Calculations with PBEsol in CP2K 2026.2 were carried out for 11 crystals of space group F-43m that contain oxygen. The table gives the resulting effective electron mass and lattice parameter a.

```
crystal     electron mass (mₑ)   a (Å)
Cd4SiSnO8                  0.2  9.0027
MgZnIn4O8                  0.2  9.0092
Zn4SiSnO8                  0.2  8.4644
KBaNbPbO6                  0.3  8.3660
MgAl4CdO8                  0.3  8.3050
BaSrTiSnO6                 0.4  8.1047
SnSiO4                     0.5  8.1723
BaCaZrTiO6                 0.6  8.0903
CaZrTiPbO6                 0.6  8.0425
BaSrVGaO6                  1.6  7.8244
TiSiO4                     3.5  7.9218
```

There is a general tendency for the lattice parameter a to be smaller in crystals with a larger effective electron mass. One departure from the trend concerns SnSiO4 and BaSrTiSnO6. With an effective electron mass of 0.5 mₑ, SnSiO4 lies above BaSrTiSnO6 at 0.4 mₑ, but its lattice parameter a, 8.1723 Å, is larger than that of BaSrTiSnO6, 8.1047 Å. The lattice parameter a ranges from 7.8244 Å for BaSrVGaO6 to 9.0092 Å for MgZnIn4O8.